Crystals of space group P-3m1 that contain silicon: formation energy and net spin moment per atom

The formation energy and net spin moment per atom in this table were calculated for 6 crystals of space group P-3m1 that contain silicon with PBEsol. The calculations were run in Quantum ESPRESSO 7.5. The mean atomic mass is taken from the formula of each crystal, not from the calculations.

| crystal | formation energy (eV/atom) | mean atomic mass (u) | net moment per atom (μB) |
|---|---|---|---|
| Mn2CdSiO6 | -1.515 | 34.64 | 0.8 |
| Mn2CoNiSi2 | -0.494 | 47.28 | 0.8 |
| Mn6Fe3Si2Ge | -0.249 | 52.16 | 0.5 |
| Fe3Ni6Si2Ge | -0.265 | 54.04 | 0.8 |
| Fe3Co6Si2Ge | -0.312 | 54.16 | 1.4 |
| Fe3Ir6Si2Ge | -0.183 | 120.80 | 0.9 |

In general, the formation energy tends to be higher where the mean atomic mass is higher, though not in every case. For Fe3Co6Si2Ge (mean atomic mass 54.16 u, formation energy -0.312 eV/atom) and Mn6Fe3Si2Ge (mean atomic mass 52.16 u, formation energy -0.249 eV/atom), the tendency fails: the higher mean atomic mass belongs to Fe3Co6Si2Ge, yet its formation energy is lower. Averaged over the 3 crystals that contain manganese, the formation energy is -0.753 eV/atom, compared with -0.253 eV/atom for the rest.